**The Young's modulus and longitudinal speed of sound of crystals that contain tungsten from calculation**

For each of 15 crystals that contain tungsten, the table gives the Young's modulus and longitudinal speed of sound as calculated with PBEsol in the unnamed plane-wave code.

```
crystal,structure,Young's modulus (GPa),longitudinal speed of sound (km/s)
W2Si3Ge,Amm2,440,6.687
WPbSe4,I4_1/a,24,2.598
TaIrWMo,F-43m,245,4.888
VW2N3,P-6m2,553,7.114
Ta2WN3,P-62m,377,5.997
TaW6,Fmmm,370,5.089
WMo3,P2/m,351,6.093
AlWSe4,C2/m,96,4.044
NbW2CN2,P-6m2,621,7.329
WC,WC type,719,7.143
VWPC,R3m,291,6.338
TiWO5,Pmn2_1,144,6.284
TiCuW,P4/nmm,239,5.297
TaW6,C2/m,380,5.126
Nb2WCN2,P3m1,577,7.883
```

Crystals with a higher longitudinal speed of sound mostly have a higher Young's modulus as well. The tendency does not hold for TiWO5 and TaW6 (Fmmm). With 6.284 km/s against 5.089 km/s, TiWO5 has the higher longitudinal speed of sound, but its Young's modulus, 144 GPa, is lower than that of TaW6 (Fmmm), 370 GPa. Of the crystals in the table, Nb2WCN2 has the highest longitudinal speed of sound, at 7.883 km/s, and WPbSe4 has the lowest longitudinal speed of sound, at 2.598 km/s.